Films with (111) faces: mean nearest-neighbour distance and surface energy

Calculated with MACE-MPA-0 in MACE, the mean nearest-neighbour distance and surface energy of 9 films with (111) faces are summarized in the following table.

\begin{tabular}{lrrrr}
\hline
crystal & crystal structure & film & mean nearest-neighbour distance (Å) & surface energy (J/m²) \\
\hline
PtSn2(111) & fluorite & 3.7 Å & 2.83 & 0.52 \\
LiAl3(111) & Cu3Au type & 6.9 Å & 2.82 & 0.63 \\
La3Ga(111) & Cu3Au type & 14.3 Å & 3.28 & 0.70 \\
Ru2P(111) & antifluorite & 12.7 Å & 2.39 & 1.66 \\
MnPt3(111) & Cu3Au type & 8.9 Å & 2.75 & 1.67 \\
Ni3Pt(111) & Cu3Au type & 6.3 Å & 2.54 & 1.82 \\
Mn(111) & fcc & 14.2 Å & 2.50 & 2.20 \\
MnBe3(111) & Cu3Au type & 7.4 Å & 2.18 & 2.22 \\
Fe(111) & fcc & 5.9 Å & 2.44 & 2.31 \\
\hline
\end{tabular}

With few exceptions, the mean nearest-neighbour distance is smaller where the surface energy is higher. Exceptions do occur. Ni3Pt(111) has a higher surface energy than Ru2P(111) (1.82 J/m² against 1.66 J/m²), yet its mean nearest-neighbour distance is larger (2.54 Å against 2.39 Å). The mean nearest-neighbour distance ranges from 2.18 Å for MnBe3(111) to 3.28 Å for La3Ga(111).